Crystals that contain hafnium and their calculated densities of states near the Fermi level

Listed here are 14 crystals that contain hafnium with their densities of states near the Fermi level, calculated at the WC level using SIESTA. The geometry of each crystal comes from a prior relaxation with PBE. Unlike the other columns, the mean atomic mass was not calculated but derived from the formula of each crystal.

```
crystal     structure  DOS within 0.2 eV of the Fermi level (states/eV per atom)  mean atomic mass (u)
Hf2TiCN2         Imm2                                                       0.32                    74
HfV3Si4          Pmm2                                                       0.62                    55
HfTaSi           Fmmm                                                       0.56                   129
Hf4NbC5          R-3m                                                       0.23                    87
Zr2Hf2C3N        R-3m                                                       0.17                    74
HfNb4N5          I4/m                                                       0.32                    62
HfTa2Nb2C5       R-3m                                                       0.27                    79
Zr2HfN3         P-3m1                                                       0.31                    67
Ba2HfNbO6      P4/mmm                                                       0.24                    64
Zr2Hf3C5         C2/m                                                       0.15                    78
ZrHf2CN2         Imm2                                                       0.27                    81
Hf4CN2          I-4m2                                                       0.58                   108
ZrHf2C3         P-3m1                                                       0.14                    81
Zr2HfCN2         Immm                                                       0.27                    67
```

I find no clear connection between the mean atomic mass and the density of states near the Fermi level of these crystals. The density of states near the Fermi level ranges from 0.14 states/eV per atom for ZrHf2C3 to 0.62 states/eV per atom for HfV3Si4. Crystals that contain zirconium, of which there are 6, average 0.22 states/eV per atom in density of states near the Fermi level, while the others average 0.39 states/eV per atom.